Computed maximum atomic spin moments across crystals of space group I4/mmm

Runs with r2SCAN in the unnamed code give the maximum atomic spin moments of 8 crystals of space group I4/mmm shown below. A prior relaxation with PBEsol supplies the structures used here. Mean atomic masses come from the chemical formulas, not from the calculations.

| crystal | mean atomic mass (u) | max. spin moment of an atom (μB) |
|---|---|---|
| K2CuF4 | 31.1 | 0.74 |
| BaMn2P2 | 61.8 | 1.76 |
| AlInCoNi | 64.9 | 0.97 |
| BaMn2As2 | 79.4 | 3.64 |
| BaMn2Sb2 | 98.1 | 3.94 |
| ZrCo2Pt2 | 119.8 | 1.96 |
| BaMn2Bi2 | 133.0 | 4.11 |
| FeCoPt6 | 160.7 | 3.55 |

Of all entries, K2CuF4 shows the smallest maximum atomic spin moment, 0.74 μB, and BaMn2Bi2 the largest maximum atomic spin moment, 4.11 μB. Sorting by maximum atomic spin moment roughly sorts by mean atomic mass too: the larger the maximum atomic spin moment, the higher the mean atomic mass, on the whole. Not every pair follows the rule. The maximum atomic spin moment of BaMn2As2 is larger than that of ZrCo2Pt2, 3.64 μB against 1.96 μB, yet its mean atomic mass, 79.4 u, is lower than that of ZrCo2Pt2, 119.8 u.